The following table gives calculated values of the mean nearest-neighbour distance and elastic constant C11 for 10 crystals of three elements. All calculations were carried out with r2SCAN+rVV10 in VASP.

| crystal | mean nearest-neighbour distance (Å) | C11 (GPa) |
|---|---|---|
| BPO4 (I-4) | 1.4739 | 160 |
| PbAs2O6 (P-31m) | 1.9173 | 297 |
| HfGeN2 (R-3m) | 2.2674 | 349 |
| ReSeS (R3m) | 2.4322 | 60 |
| GeSeS (P3m1) | 2.4704 | 152 |
| PtSnS4 (P3m1) | 2.4764 | 166 |
| Sc3PbB (Pm-3m) | 2.5283 | 200 |
| TaFeSb (half-Heusler) | 2.5573 | 366 |
| MoTeSe (R3m) | 2.6018 | 154 |
| TiSnSe4 (P3m1) | 2.6349 | 118 |

Among the crystals of the table, TaFeSb had the highest elastic constant C11, at 366 GPa, and ReSeS the lowest, at 60 GPa. Between the elastic constant C11 and the mean nearest-neighbour distance, no clear relation could be made out for these crystals. Averaged over the 4 crystals that contain selenium, the elastic constant C11 came to 121 GPa, against 256 GPa for the remaining crystals.